The table lists the density and lattice parameter a of 11 crystals of the CsCl type, calculated with MEAM in LAMMPS.

| crystal | density (g/cm³) | a (Å) |
|---|---|---|
| YMg | 3.532 | 3.76 |
| ZrCu | 7.427 | 3.26 |
| TiPd | 8.209 | 3.15 |
| AlPt | 13.144 | 3.04 |
| CoPd | 10.365 | 2.98 |
| CoPt | 16.014 | 2.98 |
| NiPt | 16.474 | 2.95 |
| CuPd | 11.108 | 2.94 |
| AlFe | 5.529 | 2.92 |
| MnNi | 8.052 | 2.86 |
| NiCu | 8.952 | 2.83 |

In this table, lattice parameter a and density show no clear relation. The 3 crystals that contain nickel have a mean lattice parameter a of 2.88 Å, the others one of 3.13 Å. CuPd and AlFe have nearly the same lattice parameter a (2.94 Å and 2.92 Å) but clearly different density (11.108 g/cm³ and 5.529 g/cm³). Of all entries, YMg has the largest lattice parameter a, at 3.76 Å, and NiCu the smallest, at 2.83 Å.